### Computed maximum gap near the Fermi level and maximum atomic spin moment for point defects in crystals that contain oxygen

Below are 9 point defects in crystals that contain oxygen, each with its maximum gap near the Fermi level and maximum atomic spin moment as calculated with AM05 in SIESTA. Before these calculations, we relax all crystal structures with r2SCAN.

```
crystal,crystal structure,defect,max. gap near the Fermi level (eV),max. spin moment of an atom (μB)
Al5HO8,P6_3mc,"Zn-doped, cell of 28 atoms",4.485,0.22
Hf2SiGeO8,I-4,"In-doped, cell of 24 atoms",3.880,0.09
AlGa3O6,R3,"Zn-doped, cell of 40 atoms",3.238,0.10
TiZnO3,R-3,"Zn vacancy, cell of 39 atoms",3.100,0.15
LiTaO3,R3c,"Al-doped, cell of 40 atoms",3.034,0.53
SrSnO3,R-3,"In-doped, cell of 30 atoms",2.664,0.15
Ga2O3,C2/m,"Ga vacancy (4-fold site), cell of 29 atoms",2.013,0.79
SnSiO4,C222_1,"Bi-doped, cell of 24 atoms",1.994,0.28
TiVO3,R3c,"Mg-doped, cell of 40 atoms",0.261,1.93
```

Of all entries, Mg-doped TiVO3 reaches the largest maximum atomic spin moment (1.93 μB), while In-doped Hf2SiGeO8 shows the smallest (0.09 μB). In general, the maximum atomic spin moment falls as the maximum gap near the Fermi level rises, although not in every case. Zn-doped Al5HO8 departs from this tendency: its maximum gap near the Fermi level is larger than that of Zn-doped AlGa3O6 (4.485 eV against 3.238 eV), yet its maximum atomic spin moment is larger (0.22 μB against 0.10 μB).